Calculated defect formation energy and density of states near the Fermi level for point defects in crystals that contain tellurium

I ran PBEsol calculations in VASP for 13 point defects in crystals that contain tellurium, and the table collects their defect formation energy and density of states near the Fermi level.

| crystal | crystal structure | defect | defect formation energy (eV) | DOS within 0.4 eV of the Fermi level (states/eV per atom) |
|---|---|---|---|---|
| ScTe | P6_3/mmc | Sc interstitial, cell of 33 atoms | 4.6 | 0.705 |
| TiZnTe4 | P2/m | Ti vacancy, cell of 23 atoms | 2.9 | 0.500 |
| ZrTaTe2Se2 | P2/m | Te-on-Ta antisite, cell of 24 atoms | 2.6 | 0.446 |
| ZnSnTeC | R3m | Sn-on-Zn antisite, cell of 28 atoms | 2.0 | 0.234 |
| PdPtTe2Se2 | Pm | Te vacancy (next to 1 Pd and 2 Pt), cell of 23 atoms | 1.9 | 0.425 |
| Mo4Te6SeS | – | Te vacancy (site 3 of 6), sheet, cell of 23 atoms | 1.7 | 0.392 |
| GaInTe2 | R-3m | Te vacancy, cell of 27 atoms | 1.6 | 0.412 |
| PtTe | R-3m | Te interstitial, cell of 29 atoms | 1.3 | 0.449 |
| Ga2GeTe4 | – | Te vacancy (next to 6 Ga), sheet, cell of 27 atoms | 0.9 | 0.289 |
| PdTeSe | P3m1 | Pd interstitial, cell of 28 atoms | 0.4 | 0.463 |
| In2TeSe | R-3m | In vacancy, cell of 27 atoms | 0.1 | 0.395 |
| NiTe2 | CdI2 type | Ni interstitial, cell of 28 atoms | −0.1 | 0.560 |
| InTe | rock salt | O interstitial, cell of 33 atoms | −0.7 | 0.411 |

Knowing the density of states near the Fermi level of a crystal here tells you little about its defect formation energy. Of all entries, the Sc interstitial in ScTe has the highest density of states near the Fermi level, at 0.705 states/eV per atom, and the Sn-on-Zn antisite in ZnSnTeC has the lowest, at 0.234 states/eV per atom.

Defect energies are for neutral defects, with atoms exchanged with the pure elements.